## Crystals that contain vanadium: degree of spin polarisation near the Fermi level and density of states near the Fermi level

The following table gives the degree of spin polarisation near the Fermi level and density of states near the Fermi level of 9 crystals that contain vanadium. The values are results of LDA calculations carried out in CP2K. Structural relaxation preceded these calculations and was done with PBE+D3(BJ). Unlike the other quantities, the mean atomic mass requires no calculation beyond the formula.

| crystal | degree of spin polarisation (%) | DOS within 0.2 eV of the Fermi level (states/eV per atom) | mean atomic mass (u) |
|---|---|---|---|
| VMn2SbTe5 (P3m1) | 63.27 | 0.608 | 102 |
| VBiSe2S2 (P3m1) | 32.86 | 0.601 | 80 |
| LaVTe2Se2 (P-6m2) | 75.42 | 0.590 | 100 |
| VSnSe4 (P2/m) | 37.37 | 0.571 | 81 |
| TiVS4 (P-3m1) | 6.46 | 0.486 | 38 |
| VSbSe4 (P-6m2) | 27.19 | 0.476 | 81 |
| VSnSe2S2 (Pm) | 35.98 | 0.476 | 65 |
| VAsSe2S2 (P3m1) | 20.06 | 0.475 | 58 |
| VAlSe2S2 (Pm) | 15.30 | 0.432 | 50 |

No crystal in the table exceeds LaVTe2Se2 in degree of spin polarisation near the Fermi level (75.42 %), and none falls below TiVS4 (6.46 %). The degree of spin polarisation near the Fermi level and the mean atomic mass broadly go together: crystals whose degree of spin polarisation near the Fermi level is higher mostly have a higher mean atomic mass. A departure from this is found for VSnSe2S2 and VSbSe4. Although the degree of spin polarisation near the Fermi level of VSnSe2S2 is higher (35.98 % versus 27.19 %), its mean atomic mass is lower (65 u versus 81 u). The 5 crystals that contain sulfur have a mean degree of spin polarisation near the Fermi level of 22.13 %, the remainder one of 50.81 %.